**Worked example: effective hole mass, effective electron mass and band gap of crystals of space group Fm-3m**

For this exercise, 11 crystals of space group Fm-3m were calculated with mBJ in VASP, and the table gives their effective hole mass, effective electron mass and band gap. A relaxation with r2SCAN preceded these calculations and provided the crystal structures. The mean atomic mass in the table is simply derived from the formula of each crystal.

```
crystal	hole mass (mₑ)	mean atomic mass (u)	electron mass (mₑ)	band gap (eV)
Cs3Bi	0.909	152	0.20	1.101
Sr6BiAsN2	0.321	84	0.30	1.005
TiSnPb2O6	0.661	68	0.39	3.333
Cs3As	1.024	118	0.44	1.413
Cs3Sb	0.976	130	0.48	1.554
Cs2AgBiCl6	0.503	80	0.49	2.678
Rb2AgBiCl6	0.485	70	0.50	2.669
Tl2SnCl6	1.293	82	0.65	3.192
Ca2ZrTiO6	1.512	32	0.75	3.531
Cs2TeCl6	3.175	67	1.00	3.234
Sr2TaInO6	1.520	57	1.93	5.590
```

As a rule, the effective electron mass and the band gap rise together here, although the rule need not hold for every pair. Not every pair follows this. Although Rb2AgBiCl6 has a larger effective electron mass than TiSnPb2O6 (0.50 mₑ against 0.39 mₑ), its band gap is smaller (2.669 eV against 3.333 eV). Looking down the effective electron mass column, the largest value belongs to Sr2TaInO6 (1.93 mₑ) and the smallest to Cs3Bi (0.20 mₑ).